**Results for crystals of space group C2: formation energy, density of states near the Fermi level, volume per atom and density**

The table below gives the formation energy, density of states near the Fermi level, volume per atom and density of 10 crystals of space group C2, all calculated with PBEsol in GPAW.

| crystal | formation energy (eV/atom) | DOS within 0.2 eV of the Fermi level (states/eV per atom) | volume per atom (Å³) | density (g/cm³) |
|---|---|---|---|---|
| InAu4Si | -0.0687 | 0.31 | 18.16 | 14.2 |
| Ti2CuW3 | 0.2195 | 1.05 | 15.29 | 12.9 |
| Ta3SiGe5 | -0.3614 | 0.37 | 15.60 | 11.0 |
| TaVSi2Ge2 | -0.3549 | 0.48 | 14.41 | 8.3 |
| TiWSi2Ge2 | -0.3571 | 0.40 | 14.41 | 8.3 |
| Ti2SiGe3 | -0.5457 | 0.36 | 15.09 | 6.3 |
| TiVSi2Ge2 | -0.4732 | 0.35 | 14.03 | 5.9 |
| Ti2GaSeS2 | -0.9137 | 0.65 | 16.25 | 5.3 |
| TaCrP8 | -0.3616 | 0.26 | 15.82 | 5.0 |
| MnCrP8 | -0.3797 | 0.30 | 14.63 | 4.0 |

Of all the crystals here, InAu4Si has the highest density (14.2 g/cm³) and MnCrP8 the lowest (4.0 g/cm³). In most cases a higher formation energy goes with a higher density, although there are exceptions. TaCrP8 has a higher formation energy than Ti2SiGe3 (-0.3616 eV/atom against -0.5457 eV/atom), but its density, 5.0 g/cm³, is lower than that of Ti2SiGe3, 6.3 g/cm³. The same happens with MnCrP8 and Ti2GaSeS2. MnCrP8 has the higher formation energy, at -0.3797 eV/atom compared with -0.9137 eV/atom, and yet its density is lower, at 4.0 g/cm³ compared with 5.3 g/cm³ for Ti2GaSeS2. The formation energy hardly differs between Ta3SiGe5 (-0.3614 eV/atom) and TaCrP8 (-0.3616 eV/atom), whereas the density does: 11.0 g/cm³ for Ta3SiGe5, 5.0 g/cm³ for TaCrP8.